For 7 crystals that contain zinc we calculated the Debye temperature, Poisson's ratio and longitudinal speed of sound with vdW-DF-C09 in SIESTA 5.4.2, and the table collects those values. Keep in mind that the mean atomic mass comes from the formula, not from the calculations.

```
crystal	structure	elastic Debye temperature (K)	Poisson's ratio	longitudinal speed of sound (km/s)	mean atomic mass (u)
ZnCuO2	P4/mmm	513.4	0.3414	6.60	40
ZnCu3O4	Pm-3m	463.4	0.3641	6.28	40
Ca4ZnCdN4	Cmmm	457.8	0.2640	6.18	39
LiMg2Zn	Heusler	467.5	0.1974	6.03	30
ZnO	wurtzite	319.6	0.4191	5.76	41
HfZn2	cubic Laves	348.9	0.2572	4.62	103
LaZn	CsCl type	236.5	0.3025	3.90	102
```

There's a tendency here. Where the Debye temperature is higher, the longitudinal speed of sound is usually higher as well. Not every crystal fits, though. LiMg2Zn has a Debye temperature of 467.5 K against 463.4 K for ZnCu3O4, but its longitudinal speed of sound, at 6.03 km/s, is lower than the 6.28 km/s of ZnCu3O4.